# Band gaps in a set of crystals of space group P6_3mc

Here are 7 crystals of space group P6_3mc. The columns show band gaps. These are calculated values. The method is r2SCAN+rVV10, and the program is VASP 6.6.1. The structures came from an earlier relaxation. That relaxation used PBEsol. The mean atomic mass is not a calculated result. It follows from the formula.

```json
[
  {"crystal": "YAuGe", "mean atomic mass (u)": 119.50, "band gap (eV)": 0.00},
  {"crystal": "Ge3C", "mean atomic mass (u)": 57.48, "band gap (eV)": 0.00},
  {"crystal": "KBeSb", "mean atomic mass (u)": 56.62, "band gap (eV)": 0.79},
  {"crystal": "KMgSb", "mean atomic mass (u)": 61.72, "band gap (eV)": 0.94},
  {"crystal": "ZnS", "mean atomic mass (u)": 48.72, "band gap (eV)": 2.76},
  {"crystal": "AlGa2N3", "mean atomic mass (u)": 34.74, "band gap (eV)": 2.95},
  {"crystal": "Al2GaN3", "mean atomic mass (u)": 27.62, "band gap (eV)": 3.70}
]
```

There is an inverse trend here. Where the band gap is larger, the mean atomic mass is mostly lower. KMgSb and Ge3C break this trend. KMgSb has the larger band gap of the two, 0.94 eV against 0.00 eV. Yet its mean atomic mass is higher: 61.72 u against 57.48 u.